Table of mean nearest-neighbour distance and surface energy for films with (100) faces that contain oxygen

For 13 films with (100) faces that contain oxygen, the mean nearest-neighbour distance and surface energy were calculated with MACE-MPA-0+D3(BJ) in MACE and collected in the table below.

| crystal | crystal structure | film | mean nearest-neighbour distance (Å) | surface energy (J/m²) |
|---|---|---|---|---|
| ZnSnO3(100) | C2/m | 6.3 Å | 1.9745 | 0.908 |
| TiO2(100) | P4_2/mnm | 6.9 Å | 1.8854 | 1.091 |
| Mg5CdO6(100) | C2/m | 9.2 Å | 2.0784 | 2.578 |
| Li2GeO3(100) | Cmc2_1 | 9.6 Å | 1.8072 | 0.888 |
| Nb2O5(100) | C2/m | 13.0 Å | 1.8852 | 0.927 |
| BaZrO3(100) | I4/mcm | 11.9 Å | 2.1827 | 1.352 |
| Mg4ZnO5(100) | C2/m | 12.9 Å | 2.0183 | 3.193 |
| GaPO4(100) | I-4 | 9.9 Å | 1.5945 | 0.975 |
| BaBiBrO2(100) | I4mm | 8.1 Å | 2.4657 | 0.676 |
| SiGeO4(100) | P-42_1m | 8.7 Å | 1.7794 | 1.395 |
| CdSnO3(100) | C2/m | 5.8 Å | 2.1002 | 0.823 |
| MgSnO2(100) | P4/nmm | 6.2 Å | 2.0281 | 1.028 |
| ZrGeO4(100) | Cmmm | 9.8 Å | 1.9242 | 1.116 |

The mean nearest-neighbour distance and the surface energy showed no evident connection among these crystals. Although the mean nearest-neighbour distance of Mg5CdO6(100) (2.0784 Å) was close to that of CdSnO3(100) (2.1002 Å), the surface energy differed markedly between them, 2.578 J/m² against 0.823 J/m². No crystal in the table exceeded BaBiBrO2(100) in mean nearest-neighbour distance, which came to 2.4657 Å, and none fell below GaPO4(100), at 1.5945 Å.